Calculated band gap, formation energy and volume per atom of crystals of three elements

In the following table, 8 crystals of three elements are compared by their band gap, formation energy and volume per atom, as calculated with PBEsol+D3(BJ) in the unnamed code.

```
crystal            band gap (eV)  formation energy (eV/atom)  volume per atom (Å³)
Sn2CO6 (C222)              1.763                       −1.12                 16.08
Mg2Al2Se5 (P-3m1)          1.336                       −0.99                 22.01
WMoS4 (P-6m2)              0.572                       −1.07                 16.41
AlAuS2 (P6_3/mmc)          1.266                       −0.81                 18.38
HfTiC2 (Pmmn)              0.000                       −0.95                 10.85
AlInO3 (R32)               2.611                       −2.34                 10.41
Sb2Te2S (R3m)              0.216                       −0.18                 26.97
GaInO3 (R32)               1.747                       −1.80                 11.01
```

- Of the crystals listed, Sb2Te2S has the highest formation energy, at −0.18 eV/atom, and AlInO3 has the lowest, at −2.34 eV/atom.
- In most cases, a crystal with a higher formation energy than another has the smaller band gap of the two.
- Compared with GaInO3, Sn2CO6 has a higher formation energy (−1.12 eV/atom versus −1.80 eV/atom) but a larger band gap (1.763 eV versus 1.747 eV), contrary to the general pattern.